The minimum optical phonon frequency and maximum zone-centre phonon frequency without LO shift of crystals of space group P-3m1 that contain antimony

For 14 crystals of space group P-3m1 that contain antimony, the minimum optical phonon frequency and maximum zone-centre phonon frequency without LO shift were calculated with PET-MAD-S 1.6, using UPET, and are collected in the table below.

```
crystal     min. optical phonon at Γ (cm⁻¹)  max. phonon at Γ, no LO shift (cm⁻¹)
LiSbTe2                               60.03                                   234
CaBe2Sb2                              41.89                                   394
Ba2NbSbSe6                           -70.43                                   259
Ba2NbSbS6                            -70.12                                   362
BaSn2Sb2                              46.26                                   134
SrSn2Sb2                              47.74                                   125
Sb3Se2S                               45.67                                   197
CaZn2Sb2                              53.61                                   182
Ag2AuSb                               17.49                                   148
BaSrMg4Sb4                            45.79                                   260
CaPb2Sb2                              44.12                                   120
BaCa2Sb2                              74.02                                   185
Mg3Sb2                                78.12                                   250
AlIn2SbP2                             56.01                                   272
```

The minimum optical phonon frequency ranges from -70.43 cm⁻¹ for Ba2NbSbSe6 to 78.12 cm⁻¹ for Mg3Sb2. Sorting the crystals by maximum zone-centre phonon frequency without LO shift leaves the minimum optical phonon frequency without any clear order, so the two appear unrelated in this set. The phonon frequencies in the table follow one convention: a negative number stands for an imaginary frequency, and an imaginary frequency means that the structure is unstable in this form.